# Crystals with the half-Heusler structure that contain antimony, lattice parameter a, density and phonon-limited hole mobility at 300 K

Below are lattice parameter a, density and phonon-limited hole mobility at 300 K for 6 crystals with the half-Heusler structure that contain antimony. The values were computed with r2SCAN, using VASP. The mobility also draws on other calculations: HSE06 bands from VASP, and GGA electron–phonon couplings from Quantum ESPRESSO. Unlike the other values, the mean atomic mass is not computed. It is derived from the formula.

| crystal | a (Å) | mean atomic mass (u) | density (g/cm³) | hole mobility at 300 K (cm²/(V s)) |
|---|---|---|---|---|
| TiIrSb | 6.14 | 121 | 10.384 | 86.3 |
| NbRuSb | 6.16 | 105 | 8.962 | 110.7 |
| TaRuSb | 6.16 | 135 | 11.486 | 117.1 |
| HfIrSb | 6.29 | 164 | 13.124 | 199.1 |
| LiZnSb | 6.35 | 65 | 5.046 | 423.4 |
| ScPdSb | 6.35 | 91 | 7.091 | 610.7 |

The sequence of crystals by density matches their sequence by mean atomic mass exactly. Of the crystals listed, HfIrSb has the highest density and LiZnSb the lowest.